**Overview of band gap, surface energy and ionisation energy in films with (010) faces**

Each of the 8 films with (010) faces in the table was calculated with PBEsol in SIESTA 5.4.2, and the columns give the resulting band gap, surface energy and ionisation energy.

```json
[
  {"crystal": "Mg2SiO4(010)", "crystal structure": "Pbam", "film": "8.8 Å", "band gap (eV)": 3.7, "surface energy (J/m²)": 2.00, "ionisation energy (eV)": 5.8},
  {"crystal": "ZrHfO4(010)", "crystal structure": "Pc", "film": "10.1 Å", "band gap (eV)": 3.4, "surface energy (J/m²)": 1.97, "ionisation energy (eV)": 6.9},
  {"crystal": "Ba2LaNbO6(010)", "crystal structure": "C2/m", "film": "9.1 Å", "band gap (eV)": 2.3, "surface energy (J/m²)": 1.26, "ionisation energy (eV)": 4.7},
  {"crystal": "Ba2CuO3(010)", "crystal structure": "Immm", "film": "8.2 Å", "band gap (eV)": 0.6, "surface energy (J/m²)": 0.90, "ionisation energy (eV)": 2.8},
  {"crystal": "AlGa4SbAs4(010)", "crystal structure": "Cm", "film": "4.1 Å", "band gap (eV)": 1.6, "surface energy (J/m²)": 0.58, "ionisation energy (eV)": 5.1},
  {"crystal": "ZrO2(010)", "crystal structure": "Pnma", "film": "6.0 Å", "band gap (eV)": 4.7, "surface energy (J/m²)": 0.55, "ionisation energy (eV)": 7.2},
  {"crystal": "Na2SO4(010)", "crystal structure": "Fddd", "film": "9.8 Å", "band gap (eV)": 4.5, "surface energy (J/m²)": 0.51, "ionisation energy (eV)": 6.4},
  {"crystal": "Sn2TeS(010)", "crystal structure": "Cm", "film": "4.3 Å", "band gap (eV)": 1.1, "surface energy (J/m²)": 0.28, "ionisation energy (eV)": 4.8}
]
```

Where the ionisation energy is higher, the band gap is usually larger too. The tendency does not hold for ZrHfO4(010) and Mg2SiO4(010). With 6.9 eV against 5.8 eV, ZrHfO4(010) leads in ionisation energy, while its band gap of 3.4 eV is smaller than the 3.7 eV of Mg2SiO4(010).